**Computed ionisation energy, minimum direct gap and electron affinity of films with (11-20) faces**

For 8 films with (11-20) faces, the ionisation energy, minimum direct gap and electron affinity given here were computed with RPBE, using SIESTA. Before these calculations, each structure was relaxed with PBEsol.

| crystal | crystal structure | film | ionisation energy (eV) | minimum direct gap (eV) | electron affinity (eV) |
|---|---|---|---|---|---|
| LaMg2TaO6(11-20) | R-3 | 11.1 Å | 5.441 | 3.98 | 1.5 |
| MgZn3S4(11-20) | P3m1 | 3.8 Å | 6.381 | 3.78 | 2.6 |
| Si3Sn(11-20) | R3m | 4.0 Å, H-capped | 4.969 | 2.15 | 2.8 |
| AlIn3P4(11-20) | P3m1 | 4.1 Å | 5.431 | 2.21 | 3.3 |
| ZnHgSeS(11-20) | P3m1 | 4.0 Å | 5.698 | 2.35 | 3.3 |
| MgGeN2(11-20) | P3m1 | 9.6 Å | 4.429 | 0.84 | 3.6 |
| MgCd3Se3S(11-20) | R3m | 10.6 Å | 5.770 | 1.93 | 3.8 |
| CdHgTeSe(11-20) | R3m | 6.7 Å | 5.144 | 1.30 | 3.8 |

On the whole, the electron affinity runs against the minimum direct gap. Where the minimum direct gap is larger, the electron affinity is usually smaller. Compare ZnHgSeS(11-20) with Si3Sn(11-20). The former has the larger minimum direct gap, 2.35 eV against 2.15 eV, but its electron affinity is larger, 3.3 eV against 2.8 eV. The largest minimum direct gap in the set belongs to LaMg2TaO6(11-20) (3.98 eV), and the smallest belongs to MgGeN2(11-20) (0.84 eV).